Elastic constant C11 and shear modulus of crystals of two elements

The table collects PBEsol+D3 results from GPAW 26.7.0 for the elastic constant C11 and shear modulus of 8 crystals of two elements.

```
crystal             C11 (GPa)  shear modulus (GPa)
BaS (rock salt)         112.0                26.38
ZnO (zinc blende)       164.3                34.06
GaAs (zinc blende)      112.2                41.92
GaP (zinc blende)       136.0                50.20
BeSe (zinc blende)      131.5                53.37
SnC (zinc blende)       216.9                89.75
GeC (zinc blende)       336.5               152.44
SiC (zinc blende)       394.8               187.68
```

The highest elastic constant C11 belongs to SiC, with 394.8 GPa. At the other end, the elastic constant C11 of BaS is lowest, with 112.0 GPa. The data show a broad trend in which the shear modulus is higher where the elastic constant C11 is higher.

ZnO departs from this trend: its elastic constant C11 is higher than that of BeSe (164.3 GPa against 131.5 GPa), yet its shear modulus is lower (34.06 GPa against 53.37 GPa). Along SiC 394.8 GPa, GeC 336.5 GPa, SnC 216.9 GPa, one element descends its group and the elastic constant C11 falls with each step.